The following table collects elastic constant C11 and volume per atom for 10 elemental crystals. These are calculated values, obtained with PW91 using GPAW 26.7.0.

| crystal | structure | C11 (GPa) | volume per atom (Å³) |
|---|---|---|---|
| Ir | fcc | 580.1 | 14.5 |
| Rh | fcc | 400.5 | 14.2 |
| Fe | bcc | 280.6 | 11.5 |
| Ta | bcc | 264.5 | 18.3 |
| Nb | bcc | 243.3 | 18.0 |
| Si | diamond | 153.5 | 20.5 |
| Au | fcc | 153.1 | 18.2 |
| Ag | fcc | 112.1 | 17.8 |
| Ge | diamond | 103.8 | 23.9 |
| Li | bcc | 14.9 | 20.4 |

Among the crystals in the table, Ir has the highest elastic constant C11 (580.1 GPa), and Li has the lowest elastic constant C11 (14.9 GPa). The volume per atom and the elastic constant C11 tend to move in opposite directions: where the volume per atom is larger, the elastic constant C11 is mostly lower. Ta and Ag are one example that goes against this tendency. Ta has the larger volume per atom (18.3 Å³ against 17.8 Å³), but its elastic constant C11 is higher: 264.5 GPa against 112.1 GPa. Volumes calculated with PW91 tend to be slightly larger than measured ones, which makes the densities slightly too low.